This table gathers 15 films with (010) faces and gives the electron affinity, band gap and ionisation energy of each, as HSE06@PBE predicts them in GPAW. A prior relaxation with PBE fixes the crystal structures used here.

```
crystal              crystal structure                     film  electron affinity (eV)  band gap (eV)  ionisation energy (eV)
Si7Ge(010)                        Cmm2         19.0 Å, H-capped                    3.70           0.99                   4.690
Cs3RbNa2Au6Se6(010)                  –  11 Å, Na at the surface                    2.60           2.28                   4.883
GeSnTeS(010)                        Cm                    4.2 Å                    3.57           1.70                   5.263
AlBN2(010)                          Cm                    8.2 Å                    2.39           3.22                   5.609
Ga3AlAs4(010)                       Cm                    8.1 Å                    3.60           2.03                   5.624
ZnCd3Te2Se2(010)                    Cm                    4.4 Å                    3.39           2.72                   6.103
MgSiN2(010)                     Pna2_1                   13.0 Å                    2.17           4.24                   6.415
Cs4RbF5(010)                      C2/m                    6.4 Å                    0.87           5.77                   6.633
TeO2(010)                   P2_12_12_1                   10.2 Å                    2.56           4.14                   6.700
Zn3HgS4(010)                        Cm                    5.9 Å                    3.73           3.09                   6.816
NaAlO2(010)                     Pna2_1                    7.1 Å                    2.45           4.60                   7.043
CaMgC4(010)                         Cm                    3.7 Å                    2.93           4.67                   7.600
AlInO3(010)                         Cc                    9.2 Å                    4.25           3.68                   7.932
ZrGeO4(010)                       Cmmm                   16.9 Å                    5.72           2.79                   8.516
SiGeO4(010)                     P2_1/c                    6.6 Å                    5.22           4.65                   9.863
```

Crystals with a higher ionisation energy mostly have a larger band gap as well. The trend does not hold for ZrGeO4(010) and Cs4RbF5(010). The ionisation energy of ZrGeO4(010) (8.516 eV) exceeds that of Cs4RbF5(010) (6.633 eV), while the band gap of ZrGeO4(010) (2.79 eV) is smaller than the 5.77 eV of Cs4RbF5(010). No crystal here has a band gap above that of Cs4RbF5(010), 5.77 eV, and none falls below that of Si7Ge(010), 0.99 eV.